### Computed density, volume per atom and band gap of crystals of space group Cm

I ran LDA calculations in CP2K for 15 crystals of space group Cm, and the table gives the density, volume per atom and band gap that came out of them. The column for mean atomic mass needs no calculation. It follows from the formula of each crystal.

| crystal | mean atomic mass (u) | density (g/cm³) | volume per atom (Å³) | band gap (eV) |
|---|---|---|---|---|
| In3TlBi2Sb2 | 151 | 7.04 | 35.67 | 0.0 |
| In2Sb2Te5Se | 119 | 6.71 | 29.46 | 0.0 |
| Mg3Hg2Te3S2 | 92 | 5.29 | 28.93 | 0.5 |
| Cd4TeSe2S | 96 | 5.66 | 28.14 | 0.2 |
| AlGa2In3Te6 | 106 | 6.65 | 26.54 | 0.0 |
| AlGaIn2SbAs3 | 84 | 5.30 | 26.34 | 0.0 |
| Al2Ga5InAs8 | 70 | 5.07 | 22.86 | 0.6 |
| Sn4SeS7 | 65 | 4.93 | 21.86 | 0.8 |
| ZnGaCuSe3 | 73 | 5.64 | 21.38 | 0.0 |
| AlGa4As3P2 | 59 | 4.64 | 21.21 | 1.2 |
| Al3AsP2 | 36 | 2.91 | 20.75 | 1.7 |
| AlGa3AsP3 | 50 | 4.12 | 20.36 | 1.4 |
| GaIn5As3N3 | 76 | 6.34 | 19.88 | 0.0 |
| B4SbAsP2 | 38 | 4.73 | 13.25 | 0.6 |
| Mg2GeSnO4 | 38 | 5.22 | 12.09 | 0.8 |

The volume per atom ranges from 12.09 Å³ for Mg2GeSnO4 to 35.67 Å³ for In3TlBi2Sb2. As a tendency, the mean atomic mass and the volume per atom rise together in this table.

GaIn5As3N3 and Sn4SeS7 go against this: with 76 u against 65 u, GaIn5As3N3 has the higher mean atomic mass, while its volume per atom (19.88 Å³) is smaller than that of Sn4SeS7 (21.86 Å³). Averaged over the 4 crystals that contain tellurium, the volume per atom is 28.27 Å³, compared with 21.42 Å³ for the remaining crystals.